## Table of band gaps for crystals of space group C2/m that contain nitrogen

Using VASP with G0W0@PBE, we calculated the band gaps of 6 crystals of space group C2/m that contain nitrogen. Here are the numbers. All calculations start from structures relaxed with PBEsol. We list the mean atomic mass for reference. It is taken from the formula rather than computed.

```
crystal     band gap (eV)  mean atomic mass (u)
GaInN2              0.920                    53
Sc3AlN4             1.192                    27
ScAlN2              1.950                    25
Sc2GaIn3N6          2.272                    49
ScAl5N6             4.286                    22
NaN3                7.559                    16
```

The mean atomic mass and the band gap mostly move in opposite directions here. A crystal with a higher mean atomic mass usually has a smaller band gap. One exception is Sc2GaIn3N6 compared with Sc3AlN4: Sc2GaIn3N6 has the higher mean atomic mass of the two (49 u against 27 u), yet its band gap is larger (2.272 eV against 1.192 eV). For the band gap, the range runs from 0.920 eV for GaInN2 up to 7.559 eV for NaN3.